# Calculated mean nearest-neighbour distance, shear modulus and transverse speed of sound of crystals that contain germanium

Listed are 9 crystals that contain germanium with their mean nearest-neighbour distance, shear modulus and transverse speed of sound, as calculated by PET-MAD-S 1.6 in UPET.

```
crystal             mean nearest-neighbour distance (Å)  shear modulus (GPa)  transverse speed of sound (km/s)
Si4GeC5 (I-4)                                     1.896                170.8                              6.69
MgCdGe2P4 (I-4)                                   2.392                 33.3                              2.97
Si7GeSn4 (Cm)                                     2.448                 36.0                              2.95
Si5Ge6Sn3 (R3m)                                   2.457                 35.3                              2.78
Si3Ge5Pb2 (C2)                                    2.473                 35.3                              2.48
Si3Ge5Sn4 (Cm)                                    2.479                 31.5                              2.53
Ru2SiGe (P-3m1)                                   2.517                118.9                              3.51
Ge3TeS2 (P-3m1)                                   2.779                 38.1                              2.73
Y5Si3Ge (P6_3/mcm)                                2.937                 42.1                              3.00
```

- At the ends of the range of the transverse speed of sound stand Si4GeC5 (6.69 km/s) and Si3Ge5Pb2 (2.48 km/s).
- On the whole, the shear modulus is higher where the transverse speed of sound is higher, although the tendency is not strict.
- One departure from this is found for MgCdGe2P4 compared with Ge3TeS2. The transverse speed of sound is higher for MgCdGe2P4 (2.97 km/s against 2.73 km/s), but the shear modulus is lower (33.3 GPa against 38.1 GPa).